## Point defects in crystals that contain selenium and their computed density of states near the Fermi level and distance to the site's neighbours

Here is what I got for 8 point defects in crystals that contain selenium. The table lists their density of states near the Fermi level and distance to the site's neighbours, all calculated with LDA in Quantum ESPRESSO 7.5.

| crystal | crystal structure | defect | DOS within 0.4 eV of the Fermi level (states/eV per atom) | mean distance to neighbours (Å) |
|---|---|---|---|---|
| Mo4Te5Se3 | Pm | 20% P | 0.35 | 2.39 |
| TaSe2 | CdI2 type | 25% P, −2.25% biaxial strain in the (0001) plane | 0.42 | 2.45 |
| Pt4Te4Se3S | P3m1 | 25% As | 0.35 | 2.52 |
| Ti2SeS | Pmm2 | Br-doped, +1.2% biaxial strain in the (010) plane, cell of 32 atoms | 0.37 | 2.55 |
| NbSe2 | – | 4.17% As, sheet | 0.70 | 2.58 |
| HfTaW2Se8 | P-6m2 | 12.5% P | 0.38 | 2.62 |
| Pt3Se4S2 | P3m1 | 25% Br | 0.43 | 2.63 |
| NiSe | NiAs type | In-doped, cell of 32 atoms | 0.64 | 2.64 |

As a rough trend, the entries with a larger distance to the site's neighbours also have a higher density of states near the Fermi level. I'd point to Br-doped Ti2SeS and TaSe2 with 25% P as one exception. The distance to the site's neighbours is 2.55 Å for Br-doped Ti2SeS and 2.45 Å for TaSe2 with 25% P, while the density of states near the Fermi level is 0.37 states/eV per atom for Br-doped Ti2SeS and 0.42 states/eV per atom for TaSe2 with 25% P, so the density of states near the Fermi level of Br-doped Ti2SeS is lower despite its larger distance to the site's neighbours. In-doped NiSe has the largest distance to the site's neighbours in the table at 2.64 Å, and Mo4Te5Se3 with 20% P has the smallest distance to the site's neighbours at 2.39 Å.